Substitution energy, change in volume per atom and distance to the site's neighbours for a set of point defects in crystals that contain molybdenum

Here you will find 13 point defects in crystals that contain molybdenum with their substitution energy, change in volume per atom and distance to the site's neighbours, each value calculated using PBE+D3(BJ) as implemented in the unnamed plane-wave code.

| crystal | crystal structure | defect | substitution energy (eV) | change in volume (%) | mean distance to neighbours (Å) |
|---|---|---|---|---|---|
| W3MoTe4S4 | Pm | As-doped, cell of 24 atoms | 1.42 | -0.19 | 2.533 |
| VMo3S8 | Pmm2 | Re-doped, cell of 24 atoms | 1.13 | -1.93 | 2.388 |
| W3MoS8 | Pmm2 | As-doped, cell of 24 atoms | 2.11 | -0.22 | 2.528 |
| TaMo3S8 | P-6m2 | Re-doped, cell of 36 atoms | 1.50 | -0.79 | 2.388 |
| VMoS4 | P-6m2 | Te-doped, cell of 24 atoms | 1.23 | 2.72 | 2.699 |
| NbMoSe2S2 | P-6m2 | P-doped, cell of 24 atoms | 1.36 | -0.60 | 2.425 |
| TaMoSe2S2 | P-6m2 | As-doped, cell of 24 atoms | 2.37 | 0.09 | 2.598 |
| WMoS2O2 | P-6m2 | Al-doped, −1% biaxial strain in the (0001) plane, cell of 24 atoms | 0.92 | -1.41 | 2.037 |
| WMo3Se6S2 | Cm | Bi-doped, cell of 24 atoms | 5.35 | 5.17 | 2.715 |
| NbW2MoSe8 | P3m1 | In-doped, cell of 48 atoms | 4.21 | 1.74 | 2.672 |
| Mo2TeSe3 | P3m1 | Bi-doped, −1.5% biaxial strain in the (0001) plane, cell of 24 atoms | 2.00 | 1.94 | 2.846 |
| Mo4TeSe4S3 | Pm | P-doped, cell of 24 atoms | 1.16 | -1.55 | 2.417 |
| MoSeS | R3m | As-doped, −3% biaxial strain in the (0001) plane, cell of 36 atoms | 2.11 | -1.51 | 2.515 |

By and large, the change in volume per atom and the distance to the site's neighbours rise together here: where the change in volume per atom is larger, the distance to the site's neighbours is usually larger too. Compare Re-doped TaMo3S8 with As-doped MoSeS. The change in volume per atom is -0.79 % for Re-doped TaMo3S8 and -1.51 % for As-doped MoSeS, so Re-doped TaMo3S8 has the larger change in volume per atom. Even so, its distance to the site's neighbours is smaller: 2.388 Å against 2.515 Å. The distance to the site's neighbours spans a range from 2.037 Å for Al-doped WMoS2O2 up to 2.846 Å for Bi-doped Mo2TeSe3, which mark the smallest and largest values in the set.